The table below lists the Young's modulus, elastic constant C33 and maximum zone-centre phonon frequency without LO shift of 9 crystals that contain nitrogen, as I calculated them with PBEsol in VASP.

```
crystal,structure,Young's modulus (GPa),C33 (GPa),"max. phonon at Γ, no LO shift (cm⁻¹)"
BaNa2BrN,P4/mmm,51,71.0,343
CaMg2SbN,P4/mmm,138,145.0,407
Li2HfN2,P-3m1,294,205.0,647
GaAl3N4,P-4m2,290,278.8,811
AlB4As4N,R3m,274,339.6,889
Nb2VCN2,I4/mmm,398,411.9,774
YZrN2,R-3m,383,413.6,546
Ti2MoN3,I4/mmm,384,673.2,610
HfMoN2,P-3m1,508,739.9,581
```

In these data the maximum zone-centre phonon frequency without LO shift shows no clear dependence on the Young's modulus. The maximum zone-centre phonon frequency without LO shift ranges from 343 cm⁻¹ for BaNa2BrN to 889 cm⁻¹ for AlB4As4N.